**Calculated in-plane Young's modulus and mean nearest-neighbour distance of sheets that contain selenium**

Below are in-plane Young's modulus and mean nearest-neighbour distance for 7 sheets that contain selenium, as obtained from calculations with PBEsol in GPAW.

```
crystal   in-plane Young's modulus (N/m)  mean nearest-neighbour distance (Å)
ZnGa2Se4                              99                                2.420
W2MoSe6                              122                                2.520
PtSnSe4                               67                                2.539
In2SeS                                54                                2.575
CdSnSe2                               29                                2.621
Sn2SeS                                38                                2.626
ZrSe2                                 65                                2.673
```

ZrSe2 has the largest mean nearest-neighbour distance, at 2.673 Å. ZnGa2Se4 has the smallest, at 2.420 Å. Mean nearest-neighbour distance and in-plane Young's modulus tend to move in opposite directions here. Crystals with a larger mean nearest-neighbour distance mostly show a lower in-plane Young's modulus. The tendency does not hold for ZrSe2 compared with CdSnSe2. With mean nearest-neighbour distance values of 2.673 Å and 2.621 Å, their in-plane Young's moduli are 65 N/m and 29 N/m, so the in-plane Young's modulus of ZrSe2 is higher.